The table gives calculated band gap, effective hole mass and effective electron mass for 6 crystals of four elements. The calculations were done in SIESTA at the PBEsol level. We did not relax the structures in this step. They had already been relaxed with rev-vdW-DF2. Unlike the other columns, the mean atomic mass is taken from the formula and not from the calculations.

```
crystal	band gap (eV)	hole mass (mₑ)	electron mass (mₑ)	mean atomic mass (u)
AlB3P2N2 (Pmm2)	0.450	0.4	0.50	19
AlB3As2N2 (Pmm2)	0.333	0.3	0.46	30
Ge4TeSe2S (Pm)	0.526	0.3	0.25	76
TaPb2BiO6 (Pmm2)	1.269	1.3	0.51	90
LaGe2SbTe5 (P3m1)	0.580	0.2	0.23	116
YGeSb3Te7 (P3m1)	0.389	0.1	0.28	118
```

Most of the time, the crystals whose effective hole mass is larger are also the ones whose effective electron mass is larger. This does not hold for Ge4TeSe2S and YGeSb3Te7, though: the effective hole mass of Ge4TeSe2S is larger (0.3 mₑ compared with 0.1 mₑ), yet its effective electron mass is smaller than that of YGeSb3Te7 (0.25 mₑ compared with 0.28 mₑ). The 3 crystals that contain germanium have a mean effective electron mass of 0.25 mₑ, compared with 0.49 mₑ for the others. The effective electron mass ranges from 0.23 mₑ for LaGe2SbTe5 up to 0.51 mₑ for TaPb2BiO6.